## Results for crystals that contain vanadium: volume per atom, maximum atomic spin moment and formation energy

Here we have 12 crystals that contain vanadium. Their volume per atom, maximum atomic spin moment and formation energy were computed with rVV10, using the unnamed code. The formula alone gives the mean atomic mass, so that column does not depend on the calculations.

| crystal | volume per atom (Å³) | max. spin moment of an atom (μB) | formation energy (eV/atom) | mean atomic mass (u) |
|---|---|---|---|---|
| TaVCN (Pmm2) | 10.4 | 0.07 | -0.615 | 64 |
| TiVMo2S8 (P-1) | 18.4 | 0.61 | -0.944 | 46 |
| HfVPd3Se10 (Cm) | 22.2 | 0.80 | -0.485 | 89 |
| NbVS4 (P-6m2) | 19.1 | 0.81 | -1.062 | 45 |
| V2Te2SeS (Cm) | 22.8 | 0.82 | -0.515 | 78 |
| VPtSe2S2 (C2/m) | 20.4 | 1.13 | -0.519 | 78 |
| VMoCl6 (P-31m) | 23.6 | 1.44 | -1.250 | 45 |
| VMoBr6 (P-31m) | 28.0 | 1.67 | -0.995 | 78 |
| VMoI6 (P-31m) | 35.0 | 1.80 | -0.704 | 114 |
| VNiP2S6 (C2) | 19.3 | 2.09 | -0.479 | 36 |
| V2Ge2Te5 (P3m1) | 27.6 | 2.43 | -0.102 | 98 |
| VCrTe4 (P-3m1) | 26.6 | 2.76 | -0.183 | 102 |

At one end of the maximum atomic spin moment range we find VCrTe4 with 2.76 μB, and at the other end TaVCN with 0.07 μB. On the whole, the maximum atomic spin moment follows the volume per atom: a crystal with a larger volume per atom usually has a larger maximum atomic spin moment. The tendency does not hold for V2Te2SeS compared with VNiP2S6. Although the volume per atom of V2Te2SeS is larger, at 22.8 Å³ against 19.3 Å³, its maximum atomic spin moment of 0.82 μB is smaller than the 2.09 μB of VNiP2S6. Likewise, when we compare VMoI6 with VCrTe4, we see a larger volume per atom for VMoI6 (35.0 Å³ vs. 26.6 Å³) together with a smaller maximum atomic spin moment (1.80 μB vs. 2.76 μB). With volumes per atom of 19.1 Å³ and 19.3 Å³, NbVS4 and VNiP2S6 are almost alike in this respect, yet their maximum atomic spin moments differ clearly (0.81 μB and 2.09 μB).